## Calculated lattice parameter a and minimum direct gap for crystals of space group Fm-3m that contain oxygen

Below, the lattice parameter a and minimum direct gap of 9 crystals of space group Fm-3m that contain oxygen are shown. These values were obtained from AM05 calculations in VASP.

| crystal | a (Å) | minimum direct gap (eV) |
|---|---|---|
| GeAsO3 | 7.729 | 0.809 |
| SnAsO3 | 7.871 | 1.011 |
| PbAsO3 | 7.915 | 1.191 |
| Mg2HfTiO6 | 7.845 | 1.268 |
| TaAlGe2O6 | 7.655 | 2.029 |
| Ba2MgWO6 | 8.087 | 2.848 |
| Sr2MgWO6 | 7.916 | 2.942 |
| Ba2ZnWO6 | 8.103 | 3.029 |
| Sr2TaInO6 | 8.177 | 4.264 |

Crystals with a larger lattice parameter a mostly have a larger minimum direct gap as well. This is a tendency, not a strict rule. Against this tendency, the minimum direct gap of SnAsO3 (1.011 eV) is smaller than that of TaAlGe2O6 (2.029 eV), although SnAsO3 has a larger lattice parameter a (7.871 Å against 7.655 Å).